## Calculated band gap, mean nearest-neighbour distance, net spin moment per atom and degree of spin polarisation near the Fermi level for crystals of space group Fm-3m

This table holds band gap, mean nearest-neighbour distance, net spin moment per atom and degree of spin polarisation near the Fermi level of 8 crystals of space group Fm-3m. Each value is an r2SCAN result from VASP 6.6.1.

```
crystal    band gap (eV)  mean nearest-neighbour distance (Å)  net moment per atom (μB)  degree of spin polarisation (%)
Ni7Cu               0.00                               2.4669                     0.547                             75.3
CoCu3               0.00                               2.4734                     0.479                             33.6
NbFe3               0.00                               2.5678                     1.477                             20.5
Ca2CoWO6            0.00                               2.0871                     0.300                            100.0
Mg2FeCl6            0.00                               2.5416                     0.474                             84.5
TiSnH6              0.00                               1.8422                     0.249                             98.7
Ni7Sb               0.00                               2.5418                     0.407                             64.7
Ba2ZnOsO6           0.00                               2.1432                     0.200                            100.0
```

NbFe3 has the largest mean nearest-neighbour distance in the table, 2.5678 Å. TiSnH6 has the smallest, 1.8422 Å. Crystals with a higher degree of spin polarisation near the Fermi level mostly have a smaller mean nearest-neighbour distance. Ba2ZnOsO6 and TiSnH6 go against this. Ba2ZnOsO6 has the higher degree of spin polarisation near the Fermi level (100.0 % against 98.7 %), yet its mean nearest-neighbour distance is larger: 2.1432 Å against 1.8422 Å.